### Mean nearest-neighbour distance, density and formation energy of crystals that contain germanium

For 9 crystals that contain germanium I computed the mean nearest-neighbour distance, density and formation energy with MACE-MPA-0 in MACE, and the results are collected in the table below. Unlike the other columns, the mean atomic mass is simply worked out from the formula.

| crystal | mean nearest-neighbour distance (Å) | density (g/cm³) | mean atomic mass (u) | formation energy (eV/atom) |
|---|---|---|---|---|
| SiGe3O8 (Cmmm) | 1.84 | 5.6 | 31.2 | -2.026 |
| SiGe3O8 (Pmm2) | 1.84 | 5.6 | 31.2 | -2.020 |
| HfSi2Ge3Sn2O16 (Pmm2) | 1.87 | 6.3 | 39.4 | -2.190 |
| Ti4Ni3Si3Ge2 (C2) | 2.46 | 5.8 | 49.8 | -0.407 |
| Ni5Si3Ge2 (C2/m) | 2.34 | 6.7 | 52.3 | -0.283 |
| LaTaGe2O6 (P4/mmm) | 2.19 | 5.8 | 56.1 | -1.716 |
| Zn3Ge2 (P4/mbm) | 2.64 | 6.3 | 68.3 | 0.212 |
| LaGdGe2Sn2 (Pmm2) | 2.84 | 7.0 | 113.1 | -0.501 |
| GePb4 (R-3m) | 2.86 | 7.9 | 180.3 | 0.290 |

Averaged over the 4 entries that contain oxygen, the density is 5.8 g/cm³, while the remaining crystals average 6.7 g/cm³. On the whole, a higher density goes along with a higher mean atomic mass in this set. This does not hold for HfSi2Ge3Sn2O16 and LaTaGe2O6: the density of HfSi2Ge3Sn2O16 is higher (6.3 g/cm³ compared with 5.8 g/cm³), but its mean atomic mass is lower, 39.4 u against 56.1 u. The reason LaTaGe2O6 ends up less dense than HfSi2Ge3Sn2O16 despite its heavier atoms is that each atom occupies more space, 16.10 Å³ compared with 10.32 Å³. Density is the mean atomic mass over the volume per atom, so the extra volume outweighs the extra mass.